# Density, mean nearest-neighbour distance and formation energy for a set of crystals that contain tin

This table gives the density, mean nearest-neighbour distance and formation energy of 10 crystals that contain tin, as obtained from MACE-MPA-0+D3(BJ) calculations carried out in MACE 0.3.16. The mean atomic mass is given for reference. It depends only on the formula and was not computed.

```
crystal     structure  density (g/cm³)  mean atomic mass (u)  mean nearest-neighbour distance (Å)  formation energy (eV/atom)
SnPbI6             R3            5.433                 135.9                                 2.94                      -0.782
ZrHf2SnSe8      I-42m            7.046                  99.9                                 2.63                      -0.946
SiGeSn2O8         R3m            2.688                  38.8                                 1.72                      -1.794
MgSnO2           Amm2            5.365                  43.8                                 2.09                      -1.862
GeSnO4           Cmmm            6.455                  42.6                                 1.94                      -1.867
GeSn3O8          Cmmm            6.630                  46.4                                 1.98                      -1.900
SnSiO4           C2/c            3.235                  35.1                                 1.72                      -2.191
Si2GeSnO8          C2            3.409                  31.3                                 1.67                      -2.315
Sr2TiSnO6       Fm-3m            5.705                  43.8                                 2.13                      -2.936
Sr2ZrSnO6        Pmm2            5.677                  48.1                                 2.20                      -2.952
```

Of all entries, SnPbI6 shows the largest mean nearest-neighbour distance, at 2.94 Å, while Si2GeSnO8 shows the smallest mean nearest-neighbour distance, at 1.67 Å. In most cases, a higher mean atomic mass goes together with a larger mean nearest-neighbour distance. GeSn3O8 is an exception to this trend: its mean atomic mass is higher than that of Sr2TiSnO6 (46.4 u against 43.8 u), yet its mean nearest-neighbour distance is smaller (1.98 Å against 2.13 Å).

Calculations of this kind do not show whether all of these crystals can be made, and some of them exist only on paper.